Calculated values of band gaps follow for 10 crystals of space group F-43m. Method: LDA. Program: GPAW. Structures were not relaxed in these runs. They had been relaxed earlier with PBE. The calculations do not give the mean atomic mass. The formula fixes it.

```
crystal     mean atomic mass (u)  band gap (eV)
GaAlAs2                       62            0.5
KLaMgTeO6                     43            2.1
NaLaMgMoO6                    38            1.8
RbLaMgMoO6                    44            1.9
CsKTaCl6                      63            0.0
ZnIn4CdO8                     55            0.9
KLaMgMoO6                     39            1.9
BaNaTiBiO6                    51            0.5
NiCuPdSn                      87            0.0
ZnNiCuPd                      74            0.0
```

Crystals with a higher mean atomic mass mostly have a smaller band gap. An exception: KLaMgTeO6 has a higher mean atomic mass than NaLaMgMoO6 (43 u, 38 u), but a larger band gap (2.1 eV, 1.8 eV). Grouped by whether they contain magnesium: mean band gap is 1.9 eV for the 4 that do and 0.3 eV for those that do not.

With LDA, calculated band gaps usually come out smaller than measured ones.